# Calculated densities of states near the Fermi level of crystals that contain germanium

For this exercise we took 12 crystals that contain germanium and calculated their densities of states near the Fermi level with rSCAN, using GPAW. The results are in the table. Before these calculations, the crystal structures had been relaxed with PBEsol. Note for beginners: the mean atomic mass was obtained from the chemical formula alone, not from the calculations.

```
crystal,DOS within 0.2 eV of the Fermi level (states/eV per atom),mean atomic mass (u)
Ge2Sn (I4/mmm),0.485,88.0
CuIrGe2 (Pnnm),0.333,100.3
TiTaSi2Ge2 (C2),0.265,71.7
YNi2GeB2 (I4/mmm),0.316,50.1
MnGe (P2_13),0.387,63.8
NiPdSiGe (P4mm),0.272,66.5
TiSiGe (F222),0.340,49.5
ZrAgGe (I4/mmm),0.265,90.6
Pd2Pt2Si3Ge (Pm),0.253,95.0
Ti2V2Si3Ge (Pmm2),0.584,44.3
ScNbGe2 (Amm2),0.528,70.8
Si2GeC (Pmn2_1),0.112,35.2
```

Sorting the crystals by density of states near the Fermi level did not put the mean atomic mass in any clear order.